This table gives the mean nearest-neighbour distance, work function, layer spacing and density of states near the Fermi level for 7 sheets that contain tellurium. The values come from calculations with PBE+D3(BJ), done in the unnamed code.

| crystal | form | mean nearest-neighbour distance (Å) | work function (eV) | layer spacing (Å) | DOS within 0.2 eV of the Fermi level (states/eV per atom) |
|---|---|---|---|---|---|
| WTe2 | 3 layers | 2.747 | 4.342 | 6.851 | 0.20 |
| WMoTe4 | 2 layers | 2.740 | 4.430 | 6.823 | 0.23 |
| HfTe2 | 3 layers | 2.875 | 4.747 | 6.613 | 0.28 |
| ZrTe2 | 3 layers | 2.890 | 4.890 | 6.585 | 0.33 |
| MoTeSe | 5 layers | 2.603 | 4.648 | 6.543 | 0.35 |
| In2Te3 | 2 layers | 2.935 | 5.185 | 9.399 | 0.36 |
| TiTe2 | 4 layers | 2.750 | 4.829 | 6.420 | 0.49 |

The mean nearest-neighbour distance of In2Te3 is 2.935 Å, the largest in the table. The mean nearest-neighbour distance of MoTeSe is 2.603 Å, the smallest. Most crystals with a larger work function also have a larger mean nearest-neighbour distance. The rule is not strict. MoTeSe and WTe2 go against this tendency. The work function of MoTeSe is larger, 4.648 eV against 4.342 eV. Yet its mean nearest-neighbour distance is smaller, 2.603 Å against 2.747 Å.